For 11 crystals of space group Cmmm the table gives density and volume per atom. The numbers were calculated with r2SCAN, run in GPAW. No calculation is needed for the mean atomic mass, since the formula fixes it.

```
crystal     mean atomic mass (u)  density (g/cm³)  volume per atom (Å³)
NbAl6Mo                    43.84              4.7                15.333
Hf3TiN4                    79.92             11.9                11.178
Y3InN4                     54.70              6.4                14.139
HfGeO4                     52.52              7.9                10.980
HfTiSi2                    70.63              7.3                16.046
Ta3Nb                     158.94             14.5                18.142
Co2NiRuSi8                 41.86              5.2                13.280
Sr3ZrSn2O9                 49.03              6.0                13.616
Mg3ZnSe4                   56.77              4.7                20.098
Al4CuPt                    61.09              6.0                16.837
ZrGeO4                     37.98              5.7                11.088
```

Crystals with a higher mean atomic mass tend to have a higher density as well, though not in every case. Mg3ZnSe4 breaks this: its mean atomic mass is higher than that of Sr3ZrSn2O9, 56.77 u against 49.03 u, yet its density is lower, 4.7 g/cm³ against 6.0 g/cm³. Take the ratio that defines density, mean atomic mass over volume per atom. Mg3ZnSe4 has the heavier atoms, but its volume per atom is 20.098 Å³, against 13.616 Å³ for Sr3ZrSn2O9. That is why Mg3ZnSe4 comes out as the less dense crystal.